**The minimum direct gaps of selected crystals of four elements, as calculated**

For 10 crystals of four elements, we report the minimum direct gaps as obtained from calculations with PBE0@PBE, run in GPAW 26.7.0. The calculations start from crystal structures that had previously been relaxed with PBEsol. The column with the mean atomic mass is taken from the formula of each crystal rather than from the calculations.

```
crystal     structure  mean atomic mass (u)  minimum direct gap (eV)
GaInHgTe4        Aem2                127.93                      1.6
SrNb2Pb3O9      P-3m1                 69.27                      4.9
Ga5SbAs2P2         Cm                 68.22                      1.9
Ga4SbAsP2          Cm                 67.19                      1.5
CaSn2PbO6      P4/mmm                 58.07                      5.2
Al2GaInS6       P-3m1                 43.09                      2.6
Na6BiSbO8          P2                 37.29                      3.6
K2ZnCl2F2      I4/mmm                 36.07                      6.9
Ca2AlSbO6       Fm-3m                 32.49                      5.3
MgZnAl4O8       F-43m                 23.26                      7.1
```

Across the table, crystals with a higher mean atomic mass tend to have a smaller minimum direct gap, although the trend is not strict. One departure from this trend is SrNb2Pb3O9: its mean atomic mass of 69.27 u is higher than that of Ga4SbAsP2 (67.19 u), yet its minimum direct gap, 4.9 eV, is larger than the 1.5 eV of Ga4SbAsP2. The crystals CaSn2PbO6 and Na6BiSbO8 likewise depart from the tendency. Although CaSn2PbO6 has the higher mean atomic mass of the two, 58.07 u against 37.29 u for Na6BiSbO8, it shows the larger minimum direct gap, 5.2 eV against 3.6 eV. A close match in mean atomic mass does not imply a close match in minimum direct gap, as the comparison of SrNb2Pb3O9 and Ga5SbAs2P2 shows: their mean atomic masses are 69.27 u and 68.22 u, their minimum direct gaps 4.9 eV and 1.9 eV.